For 8 crystals that contain oxygen, we calculate the refractive index, density, mean nearest-neighbour distance and effective hole mass with PBE, running the calculations in VASP, and collect the results in the table below.

| crystal | structure | long-wavelength refractive index | density (g/cm³) | mean nearest-neighbour distance (Å) | hole mass (mₑ) |
|---|---|---|---|---|---|
| MgHfO3 | C2/m | 1.9 | 6.4 | 1.9662 | 3.0 |
| HfTiO4 | I4_1md | 2.5 | 6.9 | 1.9832 | 2.4 |
| YGaO3 | P6_3/mmc | 2.1 | 5.4 | 2.0112 | 1.2 |
| ZrHfGeO6 | P3m1 | 2.5 | 7.7 | 2.1241 | 1.0 |
| ZrHfTiO6 | P3m1 | 2.6 | 7.3 | 2.1259 | 0.7 |
| TaSn2BiO6 | R-3 | 2.8 | 7.9 | 2.1277 | 0.6 |
| La2YAlO6 | P3m1 | 2.2 | 5.8 | 2.2284 | 3.2 |
| La2SO2 | P-3m1 | 2.3 | 5.7 | 2.5486 | 1.7 |

The refractive index ranges from 1.9 for MgHfO3 up to 2.8 for TaSn2BiO6. Where the density is higher, the refractive index tends to be higher too. Compare MgHfO3 with La2SO2. The density is higher for MgHfO3, 6.4 g/cm³ against 5.7 g/cm³, and still the refractive index of MgHfO3 is lower: 1.9 against 2.3.

These calculations do not show whether all of these crystals can actually be made, and some of them exist only on paper.